We calculated the change in volume per atom and density of states near the Fermi level of 13 point defects in crystals that contain titanium with PBEsol, using the unnamed plane-wave code. The results are collected in the table.

```
crystal   crystal structure                                             defect  change in volume (%)  DOS within 0.4 eV of the Fermi level (states/eV per atom)
TiB2                 P6/mmm                          V-doped, cell of 24 atoms                 −1.14                                                      0.183
Ti                      hcp                         Rh-doped, cell of 36 atoms                 −0.85                                                      1.310
Ti2MoSi2             P4/mbm                         Cr-doped, cell of 30 atoms                 −0.76                                                      0.528
TiWO5                Pmn2_1                                               5% F                 −0.46                                                      0.134
TiAu2                I4/mmm                         Zn-doped, cell of 27 atoms                 −0.40                                                      0.737
TiRu              CsCl type                                           6.25% Mn                 −0.33                                                      0.363
TiW2CN2               P-6m2                         Mo-doped, cell of 24 atoms                 −0.12                                                      0.250
Ti2MoSi6               C222                          W-doped, cell of 36 atoms                  0.01                                                      0.310
TiNiSi2                Pmmm  12.5% Ta, +1.5% biaxial strain in the (010) plane                  0.39                                                      0.511
Ti2In5               P4/mbm                         Hf-doped, cell of 28 atoms                  1.10                                                      0.654
Ti3C2F                P-4m2                          P-doped, cell of 24 atoms                  2.94                                                      0.683
TiN               rock salt                                           12.5% Pd                  3.08                                                      0.562
LiTi2O4              spinel                                           12.5% Cl                  6.76                                                      0.501
```

We found no clear connection between the change in volume per atom and the density of states near the Fermi level of these crystals. Of the crystals in the table, LiTi2O4 with 12.5% Cl had the largest change in volume per atom (6.76 %) and V-doped TiB2 the smallest change in volume per atom (−1.14 %).